The table lists the electron affinity, ionisation energy and minimum direct gap of 10 films that contain sulfur, calculated with r2SCAN in VASP. The crystal structures come from a prior relaxation with PBE.

```
crystal          crystal structure                    film  electron affinity (eV)  ionisation energy (eV)  minimum direct gap (eV)
Si3SO5(100)                      –  13 Å, S at the surface                     3.6                    4.53                    1.852
Mg4ZnS5(100)                  C2/m                   5.3 Å                     3.4                    5.26                    1.924
CuInS2(110)                  I-42d                   5.9 Å                     4.2                    5.35                    1.153
Cd3TeSeS(100)                 Imm2                   6.6 Å                     4.0                    5.61                    1.581
Mg2TeS(010)                     Cm                  10.8 Å                     3.0                    5.89                    2.859
ZnCdSeS(11-20)                P3m1                   8.2 Å                     3.9                    6.16                    2.247
BiSI(010)                     Pnma                   8.3 Å                     3.8                    6.23                    2.456
Mg3Zn3Se5S(010)                 Cm                  18.5 Å                     3.8                    6.31                    2.503
TiSnS4(110)                   Imma                  10.2 Å                     5.4                    6.52                    1.097
Zr3S2O4(100)                     –   7 Å, S at the surface                     5.2                    6.93                    1.704
```

The table shows a tendency for the electron affinity to decrease as the minimum direct gap increases. The tendency does not hold between Mg3Zn3Se5S(010) and Mg4ZnS5(100): the minimum direct gap is 2.503 eV for Mg3Zn3Se5S(010) and 1.924 eV for Mg4ZnS5(100), but the electron affinity is 3.8 eV for Mg3Zn3Se5S(010) and 3.4 eV for Mg4ZnS5(100), so Mg3Zn3Se5S(010) has the larger electron affinity. Likewise, ZnCdSeS(11-20) reaches a larger minimum direct gap than Si3SO5(100), 2.247 eV compared with 1.852 eV, while its electron affinity is larger, with 3.9 eV for ZnCdSeS(11-20) and 3.6 eV for Si3SO5(100). Averaged over the 3 crystals that contain magnesium, the minimum direct gap is 2.429 eV, compared with 1.727 eV for the rest.